Here we collect calculated formation energy and maximum zone-centre phonon frequency without LO shift for 7 crystals of space group R3m that contain iodine. The calculations used PBEsol and were run in Quantum ESPRESSO 7.5.

| crystal | formation energy (eV/atom) | max. phonon at Γ, no LO shift (cm⁻¹) |
|---|---|---|
| Hg2AsI | -0.126 | 193.4 |
| ZnCdAsI | -0.232 | 256.1 |
| Cd2PI | -0.259 | 299.3 |
| Zn2PI | -0.333 | 353.2 |
| BaSrIN | -1.229 | 347.2 |
| BaSrPI | -1.529 | 216.6 |
| BaSrAsI | -1.546 | 146.4 |

For this set of crystals, the maximum zone-centre phonon frequency without LO shift does not follow the formation energy in any obvious way. Looking at the formation energy column, the largest value is -0.126 eV/atom for Hg2AsI and the smallest is -1.546 eV/atom for BaSrAsI.